# Results for crystals of space group I4mm: band gap and density

This section turns to 11 crystals of space group I4mm, whose band gap and density were computed with PW91 as implemented in SIESTA and are listed in the table that follows.

```
crystal    band gap (eV)  density (g/cm³)
LaIrSi3             0.00              7.5
TiTaNb5N7           0.00              8.7
Zr2HfCN2            0.00              9.0
Li4ZrTi3            0.00              2.9
TaVO5               0.15              4.3
TiWO5               0.67              4.2
TaNbO5              1.20              4.4
TaSbO5              1.25              4.7
HfWO5               1.45              5.4
WSnO5               1.60              4.7
WGeO5               1.70              4.8
```

For the crystals considered here, knowing the density says little about the band gap, as no consistent relation between them can be seen. For the 7 crystals that contain oxygen, the density averages 4.6 g/cm³, whereas for the remaining crystals it averages 7.0 g/cm³. Of all the crystals listed, Zr2HfCN2 shows the highest density (9.0 g/cm³), while the lowest density belongs to Li4ZrTi3 (2.9 g/cm³).